I calculated the band gap and lattice parameter a of 6 crystals with the fluorite structure with MS2, using GPAW, and the values are collected below.

```
crystal  band gap (eV)   a (Å)
ZrS2              0.17  6.2482
ZrO2              3.77  5.0733
SrF2              7.25  5.8090
RuSi2             0.00  5.6554
CaF2              7.60  5.4589
BaF2              7.07  6.2282
```

Of all entries, CaF2 shows the largest band gap, at 7.60 eV, while the smallest band gap belongs to RuSi2, at 0.00 eV. In this table I see no clear relation between the band gap and the lattice parameter a. Along CaF2 7.60 eV, SrF2 7.25 eV, BaF2 7.07 eV, one element goes down a group of the periodic table and the band gap goes down throughout.